**Defect formation energy, maximum shift of a host atom, gap between filled and empty levels and outward shift of the neighbours for point defects in crystals that contain hydrogen**

For 10 point defects in crystals that contain hydrogen we ran PBEsol calculations in the unnamed plane-wave code. The table shows the resulting defect formation energy, maximum shift of a host atom, gap between filled and empty levels and outward shift of the neighbours.

| crystal | crystal structure | defect | defect formation energy (eV) | max. shift of a host atom (Å) | gap between filled and empty levels (eV) | mean outward shift of neighbours (Å) |
|---|---|---|---|---|---|---|
| LiHS | Ama2 | Li vacancy, cell of 47 atoms | 3.681 | 1.662 | 0.65 | -0.2 |
| PH4F | P6_3mc | F vacancy, cell of 35 atoms | 5.457 | 0.693 | 1.09 | -0.7 |
| MnHO2 | P2_1/c | O vacancy (3-fold site), cell of 31 atoms | 4.046 | 0.452 | 0.41 | 0.5 |
| NaHO | P2_1/m | H vacancy, cell of 23 atoms | 2.971 | 0.430 | 0.14 | -0.2 |
| ZnH4SeN2 | P2_1 | N-on-Se antisite, cell of 32 atoms | 3.487 | 0.344 | 0.03 | -0.1 |
| Na2H6SeSO10 | P1 | Na vacancy (site 1 of 2), cell of 39 atoms | 5.787 | 0.290 | 0.00 | 0.1 |
| MnNiHO3 | Cmc2_1 | Mn vacancy, cell of 23 atoms | 3.737 | 0.264 | 0.02 | 0.1 |
| RbGaSbH | P3m1 | Ga-on-Sb antisite, cell of 36 atoms | 1.463 | 0.140 | 0.37 | -0.1 |
| LiH | rock salt | Li vacancy, cell of 53 atoms | 3.121 | 0.124 | 0.00 | 0.1 |
| KLaZnH6 | P3m1 | K vacancy, cell of 53 atoms | 2.021 | 0.108 | 0.00 | 0.0 |

On the whole, a larger gap between filled and empty levels goes with a larger maximum shift of a host atom in this table. Expect some exceptions. Not every pair follows this. For the Ga-on-Sb antisite in RbGaSbH the gap between filled and empty levels is 0.37 eV and the maximum shift of a host atom is 0.140 Å. For the N-on-Se antisite in ZnH4SeN2 they are 0.03 eV and 0.344 Å. So the larger gap between filled and empty levels here comes with the smaller maximum shift of a host atom.

All defects here are neutral. Their energies refer to atoms exchanged with the pure elements.